Poisson's ratio, volume per atom and Debye temperature for a set of crystals that contain molybdenum

This table holds calculated values for 9 crystals that contain molybdenum. It gives their Poisson's ratio, volume per atom and Debye temperature. PET-OMat-S in UPET 0.3.1 was used.

```
crystal           Poisson's ratio  volume per atom (Å³)  elastic Debye temperature (K)
Cr3Mo3Pb2 (R32)             0.347                 16.35                         251.80
TaW2Mo (Cmm2)               0.322                 16.52                         331.80
W5Mo3 (R32)                 0.306                 16.28                         360.55
PtIrRuMo3 (Amm2)            0.314                 15.05                         374.11
TaMoO4 (Cmmm)               0.323                 12.43                         470.59
TaWMoP3 (Amm2)              0.242                 15.02                         478.87
NbCo6Mo (P4/mmm)            0.270                 11.79                         509.19
VMoSi2Ge2 (F222)            0.225                 14.22                         547.53
AlMoN2 (P-3m1)              0.221                  9.31                         851.02
```

The Poisson's ratio and the Debye temperature tend to move in opposite directions. A higher Poisson's ratio mostly goes with a lower Debye temperature. TaMoO4 is an exception. Its Poisson's ratio is higher than that of W5Mo3 (0.323 against 0.306). But its Debye temperature is higher: 470.59 K against 360.55 K. Calculations like these cannot tell whether every crystal here can be made. Some are known only on paper.